For this part of the report, 9 crystals that contain gallium were calculated with SevenNet-l3i5+D3(BJ) in SevenNet 0.13.0, and their elastic constant C33, transverse speed of sound and density are given in the table.

| crystal | structure | C33 (GPa) | transverse speed of sound (km/s) | density (g/cm³) |
|---|---|---|---|---|
| AgGaS2 | I-42d | 72 | 1.732 | 4.706 |
| GaCu2BSe4 | I-4 | 91 | 2.067 | 5.697 |
| ZnGaTlO4 | R3m | 220 | 2.359 | 7.613 |
| GaInP2 | P3m1 | 136 | 2.688 | 4.492 |
| GaIn4N5 | I-4 | 178 | 2.820 | 6.692 |
| GaIn4BN6 | P3 | 290 | 3.048 | 6.631 |
| GaInN2 | P3m1 | 281 | 3.129 | 6.494 |
| Ga2InN3 | P6_3mc | 302 | 3.354 | 6.366 |
| ScAlGa2O6 | R3 | 298 | 4.175 | 5.134 |

- The highest transverse speed of sound in the table was found for ScAlGa2O6, at 4.175 km/s, while the lowest transverse speed of sound was that of AgGaS2, at 1.732 km/s.
- When the crystals were compared, those with a higher elastic constant C33 mostly also had a higher transverse speed of sound.
- An exception to this was ZnGaTlO4: its elastic constant C33 (220 GPa) was higher than that of GaInP2 (136 GPa), but its transverse speed of sound (2.359 km/s) was lower than that of GaInP2 (2.688 km/s).

Calculations like these said nothing about whether the crystals can all be made. Some of them have never been more than paper structures.